## Maximum zone-centre phonon frequency without LO shift, mean nearest-neighbour distance and bulk modulus across crystals that contain nitrogen

Calculations with PET-OMAD-S in UPET supplied the maximum zone-centre phonon frequency without LO shift, mean nearest-neighbour distance and bulk modulus for the 10 crystals that contain nitrogen listed here.

| crystal | structure | max. phonon at Γ, no LO shift (cm⁻¹) | mean nearest-neighbour distance (Å) | bulk modulus (GPa) |
|---|---|---|---|---|
| Ta3Nb5N8 | Pm | 661.6 | 2.1860 | 302.1 |
| TiMoN2 | P4/mmm | 563.1 | 2.1227 | 299.2 |
| HfTaNb4N6 | Amm2 | 649.7 | 2.1841 | 285.8 |
| Zr2Hf2CN3 | Imm2 | 601.6 | 2.2529 | 242.3 |
| ScAl2InN4 | P4mm | 761.8 | 2.0129 | 205.5 |
| HfTi3CN | Amm2 | 663.8 | 2.1073 | 183.3 |
| Zn3Al2Ge3N8 | Cmm2 | 845.3 | 1.8566 | 169.3 |
| MgAl4SnN6 | Cm | 736.6 | 1.9146 | 168.3 |
| Ba2ScVN4 | P4mm | 864.4 | 2.1352 | 102.5 |
| Li3Cu3AsN | Pmmm | 884.0 | 2.0415 | 43.9 |

- Among these crystals, Ta3Nb5N8 has the highest bulk modulus, at 302.1 GPa, and Li3Cu3AsN the lowest, at 43.9 GPa.
- As a rule, though not without exceptions, the bulk modulus falls as the maximum zone-centre phonon frequency without LO shift rises.
- The tendency does not hold everywhere. For Ta3Nb5N8, the maximum zone-centre phonon frequency without LO shift is 661.6 cm⁻¹, above the 601.6 cm⁻¹ of Zr2Hf2CN3, but the bulk modulus of Ta3Nb5N8, 302.1 GPa, is higher than that of Zr2Hf2CN3, 242.3 GPa.
- Although their maximum zone-centre phonon frequencies without LO shift are almost equal (661.6 cm⁻¹ for Ta3Nb5N8, 663.8 cm⁻¹ for HfTi3CN), the two differ markedly in bulk modulus, at 302.1 GPa and 183.3 GPa.